# Computed formation energy and density of states near the Fermi level for crystals that contain silicon

Below are the formation energy and density of states near the Fermi level of 9 crystals that contain silicon. All values come from calculations with PW91 in VASP.

| crystal | formation energy (eV/atom) | DOS within 0.2 eV of the Fermi level (states/eV per atom) |
|---|---|---|
| LaCo2Si (R-3m) | −0.5053 | 0.89 |
| V3Si (Pm-3n) | −0.4473 | 1.54 |
| Ti2SiGe (Pmma) | −0.3981 | 0.46 |
| TiTaSi2Ge2 (F222) | −0.3654 | 0.31 |
| Nb2VSi5Ge (I4mm) | −0.3395 | 0.36 |
| NbWSi3Ge (Amm2) | −0.2716 | 0.28 |
| WMoSi (R3m) | 0.2040 | 1.07 |
| TaSi3Ge4 (P-4m2) | 0.3681 | 0.53 |
| Si2Sn (P6/mmm) | 0.4521 | 0.59 |

At 1.54 states/eV per atom, the density of states near the Fermi level of V3Si is the highest in the set. That of NbWSi3Ge, 0.28 states/eV per atom, is the lowest. No clear link between the density of states near the Fermi level and the formation energy appears among these crystals.